Calculations with PBE+D3(BJ) in VASP 6.6.1 gave the maximum shift of a host atom, gap between filled and empty levels and defect formation energy listed here for 6 point defects in crystals that contain hydrogen.

```
crystal   crystal structure                                                                    defect  max. shift of a host atom (Å)  gap between filled and empty levels (eV)  defect formation energy (eV)
Mg3H4O5               P-3m1                                 O vacancy (site 2 of 3), cell of 47 atoms                          0.934                                      4.49                          4.02
Mg4H2O5               P-3m1                                 O vacancy (site 2 of 3), cell of 43 atoms                          0.951                                      4.95                          3.94
AlHO2                Cmc2_1      H vacancy, +0.8% biaxial strain in the (010) plane, cell of 31 atoms                          0.140                                      0.13                          3.10
NaBH8O7                 P-1                                 H vacancy (site 2 of 8), cell of 33 atoms                          0.565                                      0.59                          2.98
Mg3H4Se5              P-3m1                                          H interstitial, cell of 37 atoms                          2.721                                      0.00                          1.11
CdH2O2                P-3m1  H interstitial, +1% biaxial strain in the (0001) plane, cell of 46 atoms                          0.832                                      0.00                          0.69
```

- Across the table, the 3 crystals that contain magnesium had a mean gap between filled and empty levels of 3.15 eV, and the others one of 0.24 eV.
- On the whole, the gap between filled and empty levels rose with the defect formation energy, though not in every case.
- This did not hold for the O vacancy in Mg3H4O5 and the O vacancy in Mg4H2O5. The O vacancy in Mg3H4O5 had a higher defect formation energy (4.02 eV, against 3.94 eV for the O vacancy in Mg4H2O5), and yet its gap between filled and empty levels was smaller: 4.49 eV against 4.95 eV.

Energies were computed for neutral defects, with the pure elements as the reference for exchanged atoms.